The following 6 films with (10-10) faces are listed with their net spin moment per atom and work function, as calculated with PBE in the unnamed program.

| crystal | crystal structure | film | net moment per atom (μB) | work function (eV) |
|---|---|---|---|---|
| NiPd5(10-10) | P-3m1 | 7.2 Å | 0.4 | 4.953 |
| NiAu(10-10) | R-3m | 6.5 Å | 0.3 | 5.168 |
| CoRh(10-10) | R-3m | 5.3 Å | 1.3 | 4.636 |
| Ni(10-10) | hcp | 8.6 Å | 0.7 | 4.964 |
| MnPtTe2(10-10) | P-3m1 | 3.7 Å | 1.2 | 4.487 |
| TiAgGe(10-10) | – | 12 Å, Ag at the surface | 0.1 | 3.854 |

The work function ranges from 3.854 eV for TiAgGe(10-10) to 5.168 eV for NiAu(10-10). The net spin moment per atom does not follow the work function in any clear way for these crystals. A mean work function of 5.028 eV is found for the 3 crystals that contain nickel, against 4.326 eV for all other entries.